This table covers 7 films with (11-20) faces that contain silicon. For each, it gives the work function and density of states near the Fermi level. We calculated them with r2SCAN+rVV10 in VASP 6.6.1. These calculations start from structures relaxed beforehand with PBEsol.

| crystal | crystal structure | film | work function (eV) | DOS within 0.2 eV of the Fermi level (states/eV per atom) |
|---|---|---|---|---|
| FePdSi4(11-20) | R-3m | 5.6 Å | 4.93 | 0.38 |
| Si6SnC(11-20) | R3m | 7.5 Å | 4.61 | 0.20 |
| TiTaSiC(11-20) | – | 7 Å, C at the surface | 4.77 | 0.54 |
| TiTaSi2(11-20) | – | 7 Å, Si at the surface | 4.67 | 0.69 |
| MoSi3C4(11-20) | P3m1 | 7.7 Å | 4.88 | 0.23 |
| TiTaAlSi(11-20) | – | 7 Å, Al at the surface | 3.77 | 0.82 |
| CaSi2(11-20) | R-3m | 7.7 Å | 3.59 | 0.25 |

The density of states near the Fermi level is highest for TiTaAlSi(11-20), at 0.82 states/eV per atom. It is lowest for Si6SnC(11-20), at 0.20 states/eV per atom. The work function and the density of states near the Fermi level appear unrelated in this table. Crystals that contain tantalum number 3. On average their density of states near the Fermi level is 0.68 states/eV per atom, against 0.27 states/eV per atom for the others.